This table covers 10 crystals that contain gallium. Their effective hole mass and minimum direct gap were calculated with mBJ using VASP. Structural relaxation preceded these calculations and was done with r2SCAN. The column of mean atomic masses is taken from the formulas and not from the calculations.

| crystal | structure | mean atomic mass (u) | hole mass (mₑ) | minimum direct gap (eV) |
|---|---|---|---|---|
| Ga2InSb3 | Imm2 | 103 | 0.087 | 0.511 |
| AlGaCu2Te2Se2 | C2 | 80 | 0.405 | 1.211 |
| Ga3AlAs4 | P-43m | 67 | 0.211 | 1.753 |
| Ga2AsP | Pmn2_1 | 61 | 0.265 | 2.129 |
| GaAg2BiO4 | P-3m1 | 70 | 1.905 | 2.554 |
| Y3Ga4N7 | C2/m | 46 | 0.657 | 2.702 |
| Ga5BN6 | R3 | 37 | 0.636 | 3.425 |
| BaHfGa2O6 | P4/mmm | 55 | 1.408 | 3.693 |
| Al2Ga2SiO8 | Cm | 27 | 4.195 | 5.508 |
| YGaO3 | R3c | 41 | 2.540 | 5.927 |

In this set the effective hole mass is largest for Al2Ga2SiO8 (4.195 mₑ) and smallest for Ga2InSb3 (0.087 mₑ). In most cases, a crystal whose effective hole mass is larger also has a larger minimum direct gap. GaAg2BiO4 runs against this tendency: its effective hole mass of 1.905 mₑ is larger than that of Ga5BN6 (0.636 mₑ), yet its minimum direct gap, 2.554 eV, is smaller than the 3.425 eV of Ga5BN6.